Using GPAW 26.7.0 with r2SCAN, we calculated the longitudinal speed of sound, Debye temperature and shear modulus of 14 crystals that contain silicon. The table summarizes the values.

\begin{tabular}{lrrr}
\hline
crystal & longitudinal speed of sound (km/s) & elastic Debye temperature (K) & shear modulus (GPa) \\
\hline
SiSe2 (I-42d) & 3.5 & 233 & 17 \\
Sr2Si (antifluorite) & 4.4 & 253 & 20 \\
IrSi2 (fluorite) & 5.0 & 226 & 25 \\
SiSn (rock salt) & 4.5 & 269 & 28 \\
Mg2SiGeP4 (I-4) & 6.8 & 442 & 36 \\
Mg4SiGe (P4/mmm) & 7.0 & 525 & 51 \\
Si3Sn (Cmcm) & 6.4 & 441 & 53 \\
CoSiGe (P4/nmm) & 5.9 & 407 & 55 \\
Si5Ge2Sn (Amm2) & 6.5 & 454 & 57 \\
Si2Ge5C (P-42m) & 6.3 & 465 & 67 \\
Si7Ge (P-43m) & 8.2 & 595 & 67 \\
LiCo2Si (Heusler) & 7.7 & 702 & 134 \\
LiIr2Si (Heusler) & 5.5 & 444 & 136 \\
VMoSi2Ge2 (Aem2) & 7.4 & 629 & 147 \\
\hline
\end{tabular}

Of the crystals in the table, VMoSi2Ge2 has the highest shear modulus, at 147 GPa, and SiSe2 has the lowest, at 17 GPa. The shear modulus and the Debye temperature mostly move in the same direction. A crystal with a higher shear modulus usually also has a higher Debye temperature. Comparing LiIr2Si with Mg4SiGe shows an exception. The shear modulus of LiIr2Si is higher (136 GPa against 51 GPa), while its Debye temperature is lower (444 K against 525 K). Two crystals with nearly equal shear modulus are LiCo2Si (134 GPa) and LiIr2Si (136 GPa). Their Debye temperature still differs clearly: 702 K for LiCo2Si, 444 K for LiIr2Si.